### Computed Fermi velocity and density of states near the Fermi level of crystals that contain indium

Calculations with PBEsol in PySCF give the Fermi velocity and density of states near the Fermi level of 8 crystals that contain indium. The table collects the results. The crystal structures had been relaxed beforehand with r2SCAN. The mean atomic mass is not a result of the calculations. It follows directly from the formula.

```
crystal             mean atomic mass (u)  mean Fermi velocity (×10⁵ m/s)  DOS within 0.2 eV of the Fermi level (states/eV per atom)
GaInSbP (P3m1)                        84                             3.5                                                        0.2
InBSb2 (P3m1)                         92                             4.5                                                        0.2
LaInN2 (P4/mmm)                       70                             3.1                                                        0.3
InAgSe2 (R-3m)                        95                             4.3                                                        0.4
InCuPd2 (Heusler)                     98                             8.0                                                        0.4
In3Cu (Cu3Au type)                   102                            12.9                                                        0.4
InSb (rock salt)                     118                            10.2                                                        0.6
MnIn2 (P4/mmm)                        95                             5.0                                                        0.7
```

The density of states near the Fermi level and the mean atomic mass tend to rise together. Where the density of states near the Fermi level is higher, the mean atomic mass is mostly higher too. MnIn2 is an exception. Its density of states near the Fermi level is higher than that of In3Cu (0.7 states/eV per atom against 0.4 states/eV per atom). Yet its mean atomic mass, 95 u, is lower than that of In3Cu, 102 u.